## Computed values of work function, mean nearest-neighbour distance and surface energy for films that contain phosphorus

The table below contains 8 films that contain phosphorus, together with their work function, mean nearest-neighbour distance and surface energy as calculated in VASP with r2SCAN.

```
crystal,crystal structure,film,work function (eV),mean nearest-neighbour distance (Å),surface energy (J/m²)
SrPd2P2(100),I4/mmm,6.3 Å,3.71,2.4786,0.96
CuP2(001),P2_1/c,10.3 Å,5.35,2.2037,1.36
NiP2(001),C2/c,12.1 Å,5.09,2.1770,1.84
Ru2P(111),antifluorite,6.3 Å,4.65,2.3653,1.90
NbAsP(100),C2/m,15.8 Å,3.74,2.4586,2.21
WP(001),Pnma,12.5 Å,4.89,2.4499,2.30
TaP(110),I4_1md,7.1 Å,4.13,2.4535,2.41
TaNbAsP(010),Cm,5.1 Å,4.61,2.4767,2.60
```

Of all crystals listed, SrPd2P2(100) has the largest mean nearest-neighbour distance (2.4786 Å), while NiP2(001) has the smallest (2.1770 Å). The table shows a tendency for the mean nearest-neighbour distance to be smaller in crystals whose work function is larger. The tendency does not hold for every pair. For CuP2(001), the work function is larger than for NiP2(001) (5.35 eV and 5.09 eV), but the mean nearest-neighbour distance is larger (2.2037 Å and 2.1770 Å).